**Calculated density and volume per atom of crystals of the CsCl type**

Here we look at 8 crystals of the CsCl type. For each one, PBEsol calculations in VASP gave the density and volume per atom shown in the table.

| crystal | density (g/cm³) | volume per atom (Å³) |
|---|---|---|
| NiHg | 14.5 | 14.8 |
| ZnAu | 14.2 | 15.3 |
| AlIr | 13.6 | 13.4 |
| YTl | 9.3 | 26.1 |
| CuI | 7.0 | 22.5 |
| ScAg | 6.6 | 19.4 |
| CsBr | 4.6 | 38.3 |
| HF | 2.8 | 5.9 |

The density does not follow the volume per atom in any clear way here. We get density from two numbers: the mean atomic mass in u and the volume per atom in Å³. Dividing the first by the second and multiplying by 1.6605 gives g/cm³. Among these crystals, HF has the smallest volume per atom (5.9 Å³) and CsBr the largest (38.3 Å³).